The table below lists the density, mean nearest-neighbour distance and band gap of 11 crystals of space group R3m that contain selenium. All values were calculated with LAK in VASP 6.6.1.

```
crystal   density (g/cm³)  mean nearest-neighbour distance (Å)  band gap (eV)
LiAlSe2              3.38                                2.374            1.5
Mg2TeSe              3.48                                2.647            2.6
ZnHgSeS              6.15                                2.497            0.4
ZnBiAsSe             5.72                                2.595            0.5
ZnCdSe2              5.17                                2.545            1.4
RbSe3Br              3.57                                2.741            1.4
MgZnSe2              4.09                                2.513            2.5
ZnTlAsSe             6.21                                2.565            0.0
CdHg3Se4             6.85                                2.724            0.0
MgHgSe2              5.50                                2.624            0.8
NaAsSe2              4.41                                2.822            0.9
```

The 3 crystals that contain magnesium have a mean band gap of 2.0 eV, against 0.8 eV for the rest. In this table, a higher density mostly goes along with a smaller band gap. This does not hold for Mg2TeSe and LiAlSe2. Although Mg2TeSe has the higher density of the two (3.48 g/cm³ against 3.38 g/cm³), its band gap is larger, at 2.6 eV against 1.5 eV.

Whether each of these crystals can be made is not something these calculations show, and some exist only on paper.